**Log entry: mean nearest-neighbour distance and formation energy of crystals of space group R-3m**

For 8 crystals of space group R-3m I ran LDA calculations in GPAW 26.7.0 to get the mean nearest-neighbour distance and formation energy. The values are in the table. Mean atomic masses follow from the formulas alone.

```
crystal  mean nearest-neighbour distance (Å)  mean atomic mass (u)  formation energy (eV/atom)
Bi2Se3                                 2.877                 131.0                     -0.3621
CdPbSe2                                2.851                 119.4                     -0.4874
Ba2SO                                  2.870                  80.7                     -2.4243
Cu2ICl                                 2.595                  72.4                     -0.2499
RbScS2                                 2.722                  48.6                     -1.9095
LiAlSe2                                2.579                  48.0                     -1.0645
KInO2                                  2.232                  46.5                     -1.5729
NaInF4                                 2.143                  35.6                     -2.7949
```

Crystals with a larger mean nearest-neighbour distance mostly have a higher mean atomic mass as well, though not in every case. Compare Ba2SO and CdPbSe2. The mean nearest-neighbour distance of Ba2SO is larger (2.870 Å against 2.851 Å), and still its mean atomic mass is lower (80.7 u against 119.4 u). The mean nearest-neighbour distance runs from 2.143 Å for NaInF4 up to 2.877 Å for Bi2Se3.